Calculated formation energy, mean nearest-neighbour distance and band gap for crystals of space group Imm2 that contain sulfur

For 11 crystals of space group Imm2 that contain sulfur, formation energy, mean nearest-neighbour distance and band gap were calculated with r2SCAN in VASP and are given in the table.

```
crystal     formation energy (eV/atom)  mean nearest-neighbour distance (Å)  band gap (eV)
Zn5TeSe3S                      -0.7916                                 2.45          1.601
Mg5TeSeS3                      -1.4701                                 2.52          2.362
Zn2Hg2PbS5                     -0.5341                                 2.44          1.266
GeAs2Te2S2                      0.0527                                 2.42          0.000
GaAsTeS2                       -0.1807                                 2.36          0.000
Cd5TeSe3S                      -0.7086                                 2.65          0.902
Zn2Hg2SnS5                     -0.4818                                 2.43          0.872
In4Cu4SeS7                     -0.6328                                 2.36          0.288
Cu2SiSeS2                      -0.5027                                 2.21          0.511
Cd5TeSeS3                      -0.7209                                 2.61          0.935
Hg5TeSe3S                      -0.2097                                 2.67          0.000
```

With one element moving down its group, as in Zn5TeSe3S 1.601 eV, Cd5TeSe3S 0.902 eV, Hg5TeSe3S 0.000 eV, the band gap fell every time. On the whole, a larger band gap went with a lower formation energy in this table. Against this tendency, Zn2Hg2PbS5 had a larger band gap than Cd5TeSe3S (1.266 eV and 0.902 eV) but a higher formation energy (-0.5341 eV/atom and -0.7086 eV/atom).